## Results for crystals that contain sulfur: calculated effective hole mass and band gap

The table below lists the effective hole mass and band gap of 9 crystals that contain sulfur, calculated with GLLB-SC in GPAW 26.7.0. The crystal structures used in these calculations had previously been relaxed with PBE+D3(BJ). Unlike the other columns, the mean atomic mass is not a result of the calculations but is obtained from the formula of each crystal.

```
crystal	hole mass (mₑ)	mean atomic mass (u)	band gap (eV)
Mo2SeS3 (C2/m)	0.80	61.18	1.11
Sn3Se5S (R3)	0.71	87.01	1.08
Mo3Se2S4 (P1)	0.78	63.78	1.20
ZrHfS4 (P-3m1)	0.73	66.33	1.66
ZrHf2TiS8 (P2/m)	0.64	62.71	1.02
MgPbSeS (P3m1)	0.47	85.63	0.89
ZrPtS4 (P2/m)	0.53	69.09	1.00
W4SeS7 (P3m1)	0.85	86.56	1.17
WMoSeS3 (Pm)	0.75	75.82	1.21
```

ZrHfS4 shows the largest band gap in the set, 1.66 eV, while the smallest band gap, 0.89 eV, is found for MgPbSeS. In the majority of cases, the crystals of larger effective hole mass are also those of larger band gap. One departure from the trend concerns Mo2SeS3 and ZrHfS4. With 0.80 mₑ against 0.73 mₑ, Mo2SeS3 has the larger effective hole mass, but its band gap (1.11 eV) is smaller than that of ZrHfS4 (1.66 eV).